### Ionisation energy, electron affinity and band gap for a set of films with (010) faces

The table lists the ionisation energy, electron affinity and band gap of 9 films with (010) faces, calculated with PBE in CP2K. All values refer to crystal structures that had been relaxed with PBEsol in an earlier step.

```
crystal          crystal structure             film  ionisation energy (eV)  electron affinity (eV)  band gap (eV)
AlHO2(010)                    Pnma            7.1 Å                     6.6                     2.6           3.94
NaLiH4N2(010)                 Fdd2           10.5 Å                     3.9                     1.5           2.35
CaC2(010)                     C2/c            8.2 Å                     5.3                     3.3           2.05
Mg2CdO3(010)                  Immm            6.7 Å                     5.0                     3.1           1.90
AlGa3As2P2(010)                 Cm            3.9 Å                     5.6                     3.8           1.81
SiGe(010)                     Imm2  7.9 Å, H-capped                     4.6                     3.4           1.21
GaIn4As4P(010)                Imm2            4.2 Å                     4.9                     4.0           0.92
Mg3ZnO4(010)                  C2/m            4.5 Å                     4.3                     3.7           0.56
Al6Sb3As2P(010)                 Cm           18.7 Å                     4.8                     4.4           0.45
```

With 4.4 eV, Al6Sb3As2P(010) has the largest electron affinity of all entries, whereas the electron affinity of NaLiH4N2(010), 1.5 eV, is the smallest. Band gap and electron affinity are negatively correlated in this set: crystals whose band gap is larger mostly have a smaller electron affinity. This does not apply to every pair. AlHO2(010) has a larger band gap than NaLiH4N2(010) (3.94 eV and 2.35 eV) and nevertheless a larger electron affinity (2.6 eV and 1.5 eV).